## Calculated distance to the site's neighbours, substitution energy and density of states near the Fermi level for point defects in crystals that contain hafnium

For 15 point defects in crystals that contain hafnium we calculated distance to the site's neighbours, substitution energy and density of states near the Fermi level with PBEsol, using the unnamed code, and collected the results in the table.

\begin{tabular}{lrrrrr}
\hline
crystal & crystal structure & defect & mean distance to neighbours (Å) & substitution energy (eV) & DOS within 0.4 eV of the Fermi level (states/eV per atom) \\
\hline
HfTa2C3 & I4/mmm & P-doped, cell of 30 atoms & 2.40 & 1.8 & 0.308 \\
ZrHf3Ti2N6 & C2/m & V-doped, cell of 24 atoms & 2.18 & 1.6 & 0.370 \\
HfTaNb4N6 & Amm2 & C-doped, cell of 24 atoms & 2.20 & 1.3 & 0.300 \\
Hf5Si3 & P6\_3/mcm & Ge-doped, cell of 48 atoms & 2.88 & 0.1 & 0.484 \\
HfTi4N5 & R-3m & Zr-doped, cell of 40 atoms & 2.23 & 0.0 & 0.395 \\
ZrHfN2 & Pm & C-doped, cell of 24 atoms & 2.26 & 1.5 & 0.295 \\
HfTa4C5 & C2/m & B-doped, cell of 30 atoms & 2.25 & 0.0 & 0.281 \\
ZrHfC2 & R-3m & B-doped, cell of 28 atoms & 2.37 & 1.1 & 0.176 \\
HfTiSi2Ge2 & F222 & Mn-doped, cell of 36 atoms & 2.74 & 1.8 & 0.349 \\
HfTi3N4 & Cmmm & Zr-doped, cell of 32 atoms & 2.21 & 0.2 & 0.397 \\
ZrHfTi2N4 & Pmmm & Nb-doped, cell of 32 atoms & 2.19 & 1.2 & 0.386 \\
Hf3Si2 & P4/mbm & Ge-doped, cell of 30 atoms & 2.74 & 0.3 & 0.651 \\
ZrHf5 & P-6m2 & W-doped, cell of 24 atoms & 3.08 & 1.4 & 1.020 \\
ZrHfTaSe6 & – & I-doped, sheet, cell of 27 atoms & 2.98 & 0.0 & 0.302 \\
Hf2CN & P-3m1 & Zr-doped, cell of 36 atoms & 2.30 & 0.0 & 0.297 \\
\hline
\end{tabular}

No crystal here exceeds the density of states near the Fermi level of W-doped ZrHf5, which is 1.020 states/eV per atom, and none falls below that of B-doped ZrHfC2, which is 0.176 states/eV per atom. The densities of states near the Fermi level do not follow the distances to the site's neighbours in any recognisable pattern.